### Calculated surface energy, density of states near the Fermi level and mean nearest-neighbour distance for films that contain titanium

The table lists surface energy, density of states near the Fermi level and mean nearest-neighbour distance for 9 films that contain titanium. All values were calculated with r2SCAN+rVV10 in the unnamed plane-wave code.

| crystal | crystal structure | film | surface energy (J/m²) | DOS within 0.2 eV of the Fermi level (states/eV per atom) | mean nearest-neighbour distance (Å) |
|---|---|---|---|---|---|
| TiSi(010) | Cmmm | 12.6 Å | 1.4 | 0.64 | 2.635 |
| Ti2In5(100) | P4/mbm | 14.9 Å | 1.4 | 0.82 | 2.912 |
| ZrHfTiN3(010) | Imm2 | 6.7 Å | 1.8 | 0.32 | 2.152 |
| Ti2BC(100) | P2_1/m | 13.1 Å | 2.0 | 0.28 | 2.011 |
| ZrTi5N6(100) | C2/m | 12.8 Å | 2.0 | 0.43 | 2.086 |
| Hf2TiC3(110) | I4/mmm | 9.1 Å | 2.1 | 0.14 | 2.197 |
| HfTiSi2Ge2(110) | F222 | 8.6 Å | 2.2 | 0.53 | 2.533 |
| Ti2CoNi2Si4(11-20) | P3m1 | 5.8 Å | 2.4 | 0.55 | 2.288 |
| Ti3Al2Mo(11-20) | P-3m1 | 8.9 Å | 2.5 | 0.90 | 2.671 |

There is a tendency here. Crystals with a larger mean nearest-neighbour distance mostly show a higher density of states near the Fermi level too. Hf2TiC3(110) goes against this. Its mean nearest-neighbour distance is larger than that of ZrTi5N6(100), 2.197 Å against 2.086 Å. Yet its density of states near the Fermi level is lower: 0.14 states/eV per atom against 0.43 states/eV per atom. A mean density of states near the Fermi level of 0.33 states/eV per atom holds for the 3 crystals that contain hafnium. The remaining crystals average 0.60 states/eV per atom.